# Calculated density of states near the Fermi level, net spin moment per atom and degree of spin polarisation near the Fermi level of crystals of space group P-6m2

The following table contains the density of states near the Fermi level, net spin moment per atom and degree of spin polarisation near the Fermi level of 9 crystals of space group P-6m2. All values are calculated, using LDA in VASP.

| crystal | DOS within 0.2 eV of the Fermi level (states/eV per atom) | net moment per atom (μB) | degree of spin polarisation (%) |
|---|---|---|---|
| InTlCo4 | 1.8 | 0.622 | 66.55 |
| ZnInCo4 | 1.6 | 0.675 | 67.31 |
| Mn3Fe3Si2 | 1.5 | 0.705 | 9.68 |
| Al2Co3Ru3 | 1.5 | 0.376 | 5.12 |
| Mn3Cd2Fe3 | 1.1 | 0.863 | 59.63 |
| Co3Ge2 | 1.1 | 0.221 | 28.04 |
| NiAu2Pt | 1.0 | 0.064 | 41.57 |
| CoRu5 | 0.9 | 0.151 | 1.61 |
| MnNi3B2C2 | 0.6 | 0.045 | 3.96 |

In most cases, a crystal with a higher density of states near the Fermi level also has a larger net spin moment per atom. The tendency does not hold for InTlCo4 and Mn3Cd2Fe3. Although the density of states near the Fermi level of InTlCo4 is higher (1.8 states/eV per atom, compared with 1.1 states/eV per atom), its net spin moment per atom of 0.622 μB is smaller than the 0.863 μB of Mn3Cd2Fe3.